Computed density, maximum zone-centre phonon frequency without LO shift and mean nearest-neighbour distance for a set of crystals that contain arsenic

This table shows the density, maximum zone-centre phonon frequency without LO shift and mean nearest-neighbour distance of 10 crystals that contain arsenic. None of the values is measured: all were calculated in the unnamed code with PBE. Whether all of these crystals can be made is a question that calculations of this kind leave open, and some of them exist only on paper.

```
crystal,structure,density (g/cm³),"max. phonon at Γ, no LO shift (cm⁻¹)",mean nearest-neighbour distance (Å)
Ga3InSb2As2,P3m1,5.2,234,2.5991
InBSbAs,R3m,6.1,676,2.3209
In5Sb4As,Imm2,5.4,194,2.7983
Ga4SbAs2P,Pmm2,4.9,334,2.4652
Zn3As2,P4_2/nmc,5.4,244,2.4696
Al2InAsP2,P3m1,3.6,419,2.4203
BaMnBiAs,I4/mmm,6.8,202,2.9619
GaIn2As2N,Imm2,5.7,473,2.2875
AlSbAsN,P3m1,4.7,635,2.1870
GaIn5As6,Cm,5.3,222,2.5989
```

Of all the crystals listed, BaMnBiAs has the largest mean nearest-neighbour distance, at 2.9619 Å. The smallest mean nearest-neighbour distance belongs to AlSbAsN, at 2.1870 Å. The mean nearest-neighbour distance and the maximum zone-centre phonon frequency without LO shift tend to move in opposite directions: where the mean nearest-neighbour distance is larger, the maximum zone-centre phonon frequency without LO shift is mostly lower. An exception is Ga3InSb2As2. Its mean nearest-neighbour distance (2.5991 Å) is larger than that of GaIn5As6 (2.5989 Å), while its maximum zone-centre phonon frequency without LO shift (234 cm⁻¹) is higher than that of GaIn5As6 (222 cm⁻¹).